The following values of formation energy, mean nearest-neighbour distance and density for 7 crystals that contain phosphorus are calculated, not measured. The calculations used PET-OMat-S as implemented in UPET. The mean atomic mass column is derived from the formula, not from the calculations.

| crystal | structure | formation energy (eV/atom) | mean nearest-neighbour distance (Å) | density (g/cm³) | mean atomic mass (u) |
|---|---|---|---|---|---|
| Hf4CoP | P4/mcc | −0.61 | 2.673 | 12.38 | 134 |
| In5SbAs3P | R3m | −0.19 | 2.670 | 5.21 | 95 |
| Ga3In2As4P | R3m | −0.26 | 2.515 | 5.00 | 77 |
| TiRuP | P-62m | −1.02 | 2.460 | 7.22 | 60 |
| Mg2Ni3P | R-3m | −0.50 | 2.427 | 5.49 | 43 |
| GaAlP2 | I-42d | −0.52 | 2.383 | 3.15 | 40 |
| NaVP2S7 | C2 | −0.53 | 2.167 | 2.06 | 33 |

As a rule, though not always, a higher mean atomic mass comes with a higher density. In5SbAs3P and TiRuP run against this trend. The mean atomic mass of In5SbAs3P is higher (95 u versus 60 u), while its density is lower (5.21 g/cm³ versus 7.22 g/cm³). Density is mean atomic mass over volume per atom. For In5SbAs3P the volume per atom is 30.3 Å³ and for TiRuP it is 13.8 Å³, and this difference outweighs the heavier atoms of In5SbAs3P, which is why In5SbAs3P is the less dense of the pair. The highest density here belongs to Hf4CoP (12.38 g/cm³), and the lowest to NaVP2S7 (2.06 g/cm³).